Fermi velocity and density of states near the Fermi level of elemental crystals from calculation

Below are 8 elemental crystals. For each one, PySCF calculations at the revPBE level give the Fermi velocity and density of states near the Fermi level shown. The crystal structures were relaxed with PBE before these calculations.

```
crystal,mean Fermi velocity (×10⁵ m/s),DOS within 0.2 eV of the Fermi level (states/eV per atom)
Au (bcc),14.04,0.3
Cu (hcp),9.95,0.3
Ta (fcc),5.60,1.2
Ta (hcp),4.74,1.3
Ta (bcc),5.90,1.3
Nb (bcc),5.58,1.5
Lu (hcp),2.91,1.7
Pd (fcc),2.74,2.2
```

In general, a higher Fermi velocity goes with a lower density of states near the Fermi level in this table. Ta (bcc) does not fit this tendency: its Fermi velocity is higher than that of Ta (fcc) (5.90 ×10⁵ m/s against 5.60 ×10⁵ m/s), yet its density of states near the Fermi level is higher, 1.3 states/eV per atom against 1.2 states/eV per atom.